Niobium-doped crystals: calculated distance to the site's neighbours, change in volume per atom and density of states near the Fermi level

We collect here the distance to the site's neighbours, change in volume per atom and density of states near the Fermi level of 18 niobium-doped crystals. Each value was computed with PBEsol using VASP.

| crystal | crystal structure | defect | mean distance to neighbours (Å) | change in volume (%) | DOS within 0.4 eV of the Fermi level (states/eV per atom) |
|---|---|---|---|---|---|
| ZrV2 | cubic Laves | Nb-doped, cell of 24 atoms | 3.00 | -0.98 | 1.62 |
| TiAl | P4/mmm | Nb-doped, cell of 32 atoms | 2.82 | 0.19 | 0.85 |
| TiSi | Cmmm | Nb-doped, cell of 32 atoms | 2.75 | 0.63 | 0.59 |
| VZn3 | Cu3Au type | Nb-doped, cell of 32 atoms | 2.71 | 1.28 | 0.48 |
| ZrPt3Si4 | Pm | Nb-doped, −3% biaxial strain in the (001) plane, cell of 32 atoms | 2.71 | -0.64 | 0.44 |
| TaW3Si8 | P4/mmm | Nb-doped, cell of 24 atoms | 2.66 | 0.98 | 0.23 |
| Cu | fcc | Nb-doped, cell of 27 atoms | 2.58 | 2.79 | 0.44 |
| Fe | bcc | Nb-doped, cell of 32 atoms | 2.48 | 2.10 | 0.88 |
| Hf2CO | R-3m | Nb-doped, cell of 28 atoms | 2.31 | -0.45 | 0.28 |
| ZrN | NiAs type | Nb-doped, cell of 36 atoms | 2.23 | -0.72 | 0.27 |
| HfTiN2 | P4/mmm | Nb-doped, cell of 32 atoms | 2.19 | -0.54 | 0.38 |
| ZrAlWC | P-6m2 | Nb-doped, cell of 32 atoms | 2.18 | -1.00 | 0.48 |
| CrMoC2 | P6_3/mmc | Nb-doped, cell of 32 atoms | 2.17 | 2.22 | 0.57 |
| Hf2Mo2C3 | R3m | Nb-doped, cell of 28 atoms | 2.16 | 0.77 | 0.45 |
| TiMoN2 | P-3m1 | Nb-doped, cell of 36 atoms | 2.15 | 0.71 | 0.31 |
| VAlC2 | P3m1 | Nb-doped, +2% biaxial strain in the (0001) plane, cell of 32 atoms | 2.10 | 1.21 | 0.34 |
| MoSiC2 | P3m1 | Nb-doped, cell of 32 atoms | 2.09 | 0.57 | 0.37 |
| IrRuO4 | Cmmm | Nb-doped, cell of 24 atoms | 1.98 | 1.59 | 0.52 |

No systematic trend links the distance to the site's neighbours to the change in volume per atom in this set.